## Table of elastic constant C12, lattice parameter a and elastic constant C11 for a set of crystals of the Cu3Au type that contain cobalt

Using MACE with MACE-MPA-0, we computed the elastic constant C12, lattice parameter a and elastic constant C11 for a set of 11 crystals of the Cu3Au type that contain cobalt, listed in the table that follows.

```
crystal,C12 (GPa),a (Å),C11 (GPa)
FeCo3,137.56,3.5629,164.16
Co3Ag,139.95,3.6968,222.36
Co3Pd,141.17,3.6501,282.41
Co3Au,144.12,3.7018,251.88
Co3Rh,144.20,3.6325,289.84
Co3Mo,149.22,3.5851,347.78
AlCo3,151.76,3.5662,185.43
Co3Ru,152.85,3.6071,315.91
Co3Pt,161.00,3.6607,326.49
NbCo3,185.28,3.6506,335.39
TaCo3,189.59,3.6537,343.19
```

At the top of the range, the elastic constant C11 of Co3Mo is highest, at 347.78 GPa. At the bottom sits FeCo3, with 164.16 GPa. Crystals with a higher elastic constant C11 mostly have a higher elastic constant C12 as well, though the trend is not strict. Not every crystal fits, though. Co3Pd has an elastic constant C11 of 282.41 GPa against 185.43 GPa for AlCo3, but its elastic constant C12, at 141.17 GPa, is lower than the 151.76 GPa of AlCo3. Take Co3Mo and TaCo3. Their elastic constant C11 is almost the same, 347.78 GPa and 343.19 GPa, but the elastic constant C12 comes out clearly different, 149.22 GPa and 189.59 GPa.